Status of the shear modulus, Poisson's ratio and mean nearest-neighbour distance calculations for crystals of four elements

Below are the shear modulus, Poisson's ratio and mean nearest-neighbour distance for 12 crystals of four elements. I obtained every value from MACE-MPA-0+D3(BJ) calculations run in MACE.

```
crystal	structure	shear modulus (GPa)	Poisson's ratio	mean nearest-neighbour distance (Å)
BaCaTi2O6	Fm-3m	112	0.2492	2.133
Ba2SnPbO6	Fm-3m	71	0.2679	2.264
ScAlIn2O6	P-6m2	70	0.3155	2.007
HfIn2SiO7	Cm	41	0.3367	1.839
Zr3Hf3Si2O16	C2	38	0.4175	1.891
LaTaPb2O6	C2/m	37	0.3620	2.152
Ce2CdSnO6	R3	29	0.3404	2.263
GeSn3Se3S5	Pm	21	0.2508	2.555
Zn4CdTeSe4	Imm2	19	0.3492	2.501
InSb3Te3Se3	Cm	15	0.3200	2.861
AlCd2AgTe4	I-42m	12	0.3673	2.700
CsRbSnBr6	F-43m	7	0.2505	2.902
```

Broadly, a crystal with a higher shear modulus has a smaller mean nearest-neighbour distance in these results. The trend does not hold for BaCaTi2O6 and HfIn2SiO7. Although the shear modulus of BaCaTi2O6 is higher (112 GPa compared with 41 GPa), its mean nearest-neighbour distance of 2.133 Å is larger than the 1.839 Å of HfIn2SiO7.